### Effective electron mass and density across a set of crystals that contain tellurium

The table below lists the effective electron mass and density of 12 crystals that contain tellurium. All values were calculated with PBE in VASP.

```
crystal      structure  electron mass (mₑ)  density (g/cm³)
Rb3NbTe4         I-42m                1.23             3.09
Cs4Te5Se            Cm                0.44             4.39
Mg2TeSe         P4/nmm                0.25             4.43
MgCd3Te4          Amm2                0.08             5.06
MgCd4Te5          Imm2                0.08             5.15
Cd6Te5S             Cm                0.06             5.41
Ge4TeSe3           R3m                0.32             5.43
ZnCdTe2            R3m                0.06             5.48
KLaMgTeO6        F-43m                0.39             5.55
La2Te2BrCl      Pmc2_1                0.56             6.03
HfGeTe4         Cmc2_1                0.36             6.61
Ga2Tl2Te3Se       Cmcm                0.55             6.70
```

The effective electron mass and the density show no clear connection in these results. The density spans a range from 3.09 g/cm³ for Rb3NbTe4 up to 6.70 g/cm³ for Ga2Tl2Te3Se. These are the lowest and highest values in the table.